## Data set on point defects in crystals that contain molybdenum, with maximum shift of a host atom and defect formation energy

The table lists maximum shift of a host atom and defect formation energy for 17 point defects in crystals that contain molybdenum, all calculated with rev-vdW-DF2 in VASP.

```
crystal,crystal structure,defect,max. shift of a host atom (Å),defect formation energy (eV)
Mo4SeS7,P3m1,"Mo vacancy (site 4 of 4), cell of 35 atoms",0.08,6.7
WMo3S8,Pmm2,"Mo-on-S antisite (site 3 of 4), cell of 24 atoms",0.08,5.3
WMoSe4,Pmmn,"Se-on-Mo antisite, cell of 24 atoms",0.17,5.1
W3MoSe8,Pmm2,"Mo-on-Se antisite (site 1 of 4), cell of 24 atoms",0.10,5.0
W3MoTeSe7,P3m1,"Mo-on-Se antisite (site 5 of 7), cell of 36 atoms",0.16,4.9
Mo4Te3SeS4,Cm,"Te-on-Mo antisite (next to 4 S and 2 Te), cell of 24 atoms",0.41,4.9
Mo4Te3Se2S3,Cm,"Mo vacancy (next to 2 S, 2 Se and 2 Te), cell of 23 atoms",0.42,4.4
VMoSe2S2,P-6m2,"V vacancy, cell of 23 atoms",0.05,3.5
MoTeSe,P-6m2,"Se-on-Mo antisite (next to 6 Te), cell of 24 atoms",0.42,2.9
WMo3Te8,Imm2,"Te vacancy (site 1 of 4), cell of 23 atoms",0.10,2.9
WMoTeS3,P3m1,"Te vacancy, cell of 23 atoms",0.09,1.5
WMo3SeS7,Cm,"Se-on-S antisite (site 7 of 7), cell of 24 atoms",0.03,0.6
WMo3Te6Se2,P3m1,"Te-on-Se antisite (site 1 of 2), cell of 36 atoms",0.09,0.5
NbMoSe3S,P3m1,"Mo-on-Nb antisite, cell of 24 atoms",0.06,0.5
TaMoTe4,P-6m2,"Ta-on-Mo antisite, cell of 24 atoms",0.03,-0.2
Mo4Se7S,Pm,"S-on-Se antisite (site 4 of 7), cell of 24 atoms",0.02,-0.5
Mo4Te5S3,P3m1,"O interstitial, cell of 37 atoms",1.66,-1.2
```

The maximum shift of a host atom ranged from 0.02 Å for the S-on-Se antisite in Mo4Se7S to 1.66 Å for the O interstitial in Mo4Te5S3. The data gave no sign of a clear link between maximum shift of a host atom and defect formation energy.

The defects are neutral, and their energies are for atoms exchanged with the pure elements.